**Table of calculated minimum optical phonon frequency and maximum zone-centre phonon frequency without LO shift: crystals that contain niobium**

Calculations with AM05 in SIESTA were carried out for 11 crystals that contain niobium. The resulting minimum optical phonon frequency and maximum zone-centre phonon frequency without LO shift are summarized in the table. Unlike the other quantities, the mean atomic mass was not calculated but derived from the formula.

| crystal | mean atomic mass (u) | min. optical phonon at Γ (cm⁻¹) | max. phonon at Γ, no LO shift (cm⁻¹) |
|---|---|---|---|
| NbAlO4 (Pnc2) | 30.6 | 142.19 | 867 |
| KCaZrNbO6 (F-43m) | 35.9 | −181.97 | 890 |
| TiNbN2 (C2/m) | 42.2 | 127.09 | 597 |
| Zr2TiNbN4 (Pmmm) | 47.4 | 119.76 | 588 |
| Ba2YNbO6 (Fm-3m) | 55.2 | −74.01 | 797 |
| NbAlCo2 (P4/mmm) | 59.4 | 170.62 | 355 |
| NbNiSi (half-Heusler) | 59.9 | 263.15 | 315 |
| Ba2LaNbO6 (C2/m) | 60.2 | 62.48 | 756 |
| Nb2C (CdI2 type) | 65.9 | 159.00 | 646 |
| NbCo3 (Cu3Au type) | 67.4 | 197.23 | 276 |
| TaNbC2 (P4/mmm) | 74.5 | 183.17 | 619 |

Across the table, a higher minimum optical phonon frequency mostly coincides with a lower maximum zone-centre phonon frequency without LO shift. The tendency does not hold for Nb2C and Zr2TiNbN4. With a minimum optical phonon frequency of 159.00 cm⁻¹, Nb2C exceeds Zr2TiNbN4 (119.76 cm⁻¹), but its maximum zone-centre phonon frequency without LO shift, 646 cm⁻¹, is higher than that of Zr2TiNbN4, 588 cm⁻¹.

Averaged over the 4 crystals that contain oxygen, the maximum zone-centre phonon frequency without LO shift is 828 cm⁻¹. For the other crystals, the average is 485 cm⁻¹. The maximum zone-centre phonon frequency without LO shift is highest for KCaZrNbO6 (890 cm⁻¹) and lowest for NbCo3 (276 cm⁻¹).

Where a negative frequency appears in the table, an imaginary mode is indicated, and the structure cannot be regarded as stable in this form. Whether all of these crystals can be made is not shown by calculations of this kind, and several exist only on paper.